### Crystals that contain aluminium: formation energy, shear modulus, elastic constant C44 and Debye temperature

The formation energy, shear modulus, elastic constant C44 and Debye temperature in this table come from MACE-MPA-0 calculations in MACE and cover 18 crystals that contain aluminium.

| crystal | structure | formation energy (eV/atom) | shear modulus (GPa) | C44 (GPa) | elastic Debye temperature (K) |
|---|---|---|---|---|---|
| Al2O3 | R-3c | -3.1694 | 143.8 | 131.8 | 976.8 |
| Sc2AlGaN4 | P4/mmm | -1.1759 | 123.6 | 136.9 | 765.9 |
| NbAlN2 | R-3m | -0.9912 | 152.6 | 149.0 | 762.3 |
| YAl3O6 | R3 | -3.2163 | 97.0 | 88.6 | 720.1 |
| TiAlO3 | R3c | -2.9830 | 81.2 | 74.8 | 685.7 |
| AlGa3O6 | R3 | -2.2820 | 100.4 | 87.3 | 654.0 |
| La2ScAlO6 | P4/mmm | -3.4558 | 102.6 | 96.2 | 591.3 |
| AlCo2Ni | P-6m2 | -0.0697 | 79.8 | 73.9 | 486.4 |
| TiAlNiCu | F-43m | -0.4707 | 59.5 | 97.6 | 437.5 |
| Al2CoNi3 | P4mm | -0.3821 | 59.3 | 124.3 | 432.5 |
| Ti2MnAl2FePd2 | P-4m2 | -0.5141 | 60.6 | 82.0 | 404.8 |
| Al9Ni | P-6m2 | -0.0776 | 19.3 | 11.0 | 331.0 |
| Al3Pd3PtGe | R3 | -0.8271 | 55.3 | 53.7 | 330.0 |
| Ta3AlRu2 | P4/mmm | -0.2764 | 77.2 | 81.2 | 319.4 |
| AlPS4 | I-4 | -0.5550 | 15.9 | 22.2 | 310.3 |
| TiAl2Co | R3m | -0.1544 | 18.5 | 35.4 | 277.7 |
| Ti2TaAlW4 | P4/mmm | 0.0599 | 44.8 | 64.5 | 243.5 |
| Al4Ga3Tl | R-3m | 0.1457 | 9.2 | 8.3 | 161.2 |

Sorting by Debye temperature puts the crystals roughly, but not exactly, in order of rising shear modulus. One exception is Al2CoNi3: its Debye temperature is higher than that of Ta3AlRu2 (432.5 K against 319.4 K), yet its shear modulus is lower (59.3 GPa against 77.2 GPa). A further case is YAl3O6 compared with La2ScAlO6. Its Debye temperature is higher (720.1 K versus 591.3 K), and still the shear modulus comes out lower for YAl3O6, at 97.0 GPa against 102.6 GPa for La2ScAlO6. Debye temperature ranges from 161.2 K for Al4Ga3Tl up to 976.8 K for Al2O3.